## Band gaps of crystals that contain cadmium

For 17 crystals that contain cadmium, the table gives the band gaps as HSE06@PBE calculations in GPAW yield them. The crystal structures rest on a relaxation with r2SCAN, carried out before the present calculations. The mean atomic mass in the table follows from the formula and not from the calculations.

```
crystal             mean atomic mass (u)  band gap (eV)
Cd10Te8SeS (Pm)                   112.80           0.98
Ba2CdN2 (I4/mmm)                   83.02           1.14
Cd4TeS3 (Cm)                       84.18           1.15
Cd2TeSe (C2)                      107.85           1.19
ZnCd3Te3Se (Amm2)                 108.05           1.34
GaInCdSe4 (I-4)                    87.55           1.94
Zn2CdSe3 (Cmc2_1)                  80.01           1.96
CdS (wurtzite)                     72.23           2.04
MgZnCd2O4 (Cmc2_1)                 47.31           2.08
CsCdHCO3 (P-6m2)                   43.76           2.27
Al2CdTe4 (I-4)                     96.68           2.39
RbCdHCO3 (P-6m2)                   36.98           2.60
Mg2Zn3CdO6 (Cm)                    37.76           2.80
Mg3CdSe2S2 (Pm)                    50.92           2.92
Mg7Zn2CdSe4S6 (P1)                 46.08           3.09
Zn5CdW2N8 (P1)                     57.44           3.45
Cs3Cd2PbF9 (P-3m1)                 66.78           4.70
```

At the top of the range in band gap stands Cs3Cd2PbF9 with 4.70 eV. At the bottom stands Cd10Te8SeS with 0.98 eV. On the whole, the band gap falls as the mean atomic mass rises: where the mean atomic mass is higher, the band gap is mostly smaller. Compare Cs3Cd2PbF9 with CsCdHCO3: the mean atomic mass of Cs3Cd2PbF9, 66.78 u, exceeds that of CsCdHCO3, 43.76 u, yet the band gap of Cs3Cd2PbF9, 4.70 eV, is larger than the 2.27 eV of CsCdHCO3. A mean band gap of 1.41 eV characterizes the 5 crystals that contain tellurium, while the remaining crystals average 2.58 eV.